**Table of elastic constant C33 and formation energy: crystals that contain sodium**

This entry records elastic constant C33 and formation energy for 11 crystals that contain sodium. None of the values are measured: each comes from a MACE-MPA-0 calculation in MACE 0.3.16. It should be kept in mind that calculations of this sort leave open whether all these crystals can be made, and that some are only hypothetical.

| crystal | structure | C33 (GPa) | formation energy (eV/atom) |
|---|---|---|---|
| Na2TeO | P31m | 62.23 | -1.0463 |
| Na4OsSN2 | P4/mmm | 56.24 | -0.3225 |
| Na2Li2Ta3NbO12 | R3 | 200.92 | -2.7704 |
| NaLiFe2P2 | P4mm | 49.16 | -0.5661 |
| BaNa2SnO4 | P-6m2 | 114.42 | -1.7788 |
| NaLiS2 | P3m1 | 56.97 | -0.8602 |
| NaCaSb | P4/nmm | 47.16 | -0.6710 |
| NaAuCl2 | P3m1 | 28.24 | -0.9200 |
| NaLiTaNbS6 | R3 | 71.94 | -0.8884 |
| Na2AgSn | P6_3/mmc | 42.96 | -0.1642 |
| Na6BiAs | P4/mmm | 21.58 | -0.3546 |

For elastic constant C33, the extremes are Na2Li2Ta3NbO12 at 200.92 GPa and Na6BiAs at 21.58 GPa, the former being the highest and the latter the lowest in the set. There is a general tendency in the table for a higher formation energy to go with a lower elastic constant C33, although it does not hold for every pair.

Compare Na4OsSN2 and NaAuCl2. Although Na4OsSN2 has the higher formation energy (-0.3225 eV/atom, with -0.9200 eV/atom for NaAuCl2), its elastic constant C33 is higher, at 56.24 GPa against 28.24 GPa. Splitting the table, the 3 crystals that contain oxygen average 125.86 GPa in elastic constant C33, and the rest average 46.78 GPa.